For 17 crystals of space group P4/mmm that contain ruthenium, we collect here the elastic constant C44, elastic constant C13 and elastic constant C33 as calculated with SevenNet-l3i5 using SevenNet.

```
crystal,C44 (GPa),C13 (GPa),C33 (GPa)
KLaRu2O6,51.8,132,251.08
NiRuGe2,21.1,144,168.90
La2TiRuO6,23.3,141,271.33
Co7Ru,144.9,143,213.78
SrCaRu2O6,48.2,115,219.35
Co2NiRu3,151.0,258,374.47
NaLaRu2O6,30.7,136,248.02
CaRuSeO2,8.8,30,137.50
KCeRu2O6,39.8,164,320.64
RbLaRu2O6,61.6,134,249.09
TiCo2RuSi8,73.1,126,199.55
NiPtRu2,95.8,180,329.25
TiRuCN,49.2,171,560.72
Ti2MnRu,20.6,147,248.67
Ti2RuMo,40.2,147,279.63
CuRu3,142.9,251,308.31
Sr2CaRu3O9,50.6,114,217.18
```

There is a general trend for the elastic constant C33 to be higher where the elastic constant C13 is higher. Still, there are departures from the trend, such as NiRuGe2 and KLaRu2O6. Here NiRuGe2 has the higher elastic constant C13, at 144 GPa against 132 GPa, while its elastic constant C33 is lower, at 168.90 GPa against 251.08 GPa. A similar case is Co7Ru compared with RbLaRu2O6. Although the elastic constant C13 of Co7Ru is higher (143 GPa versus 134 GPa), its elastic constant C33 is lower, at 213.78 GPa compared with 249.09 GPa. At one end of the range sits Co2NiRu3, with an elastic constant C13 of 258 GPa. At the other end is CaRuSeO2, with 30 GPa. The mean elastic constant C13 is 86 GPa among the 3 crystals that contain calcium and 162 GPa among the rest. Moving one element down its group does not shift the elastic constant C13 the same way at every step, as the series NaLaRu2O6 136 GPa, KLaRu2O6 132 GPa, RbLaRu2O6 134 GPa shows.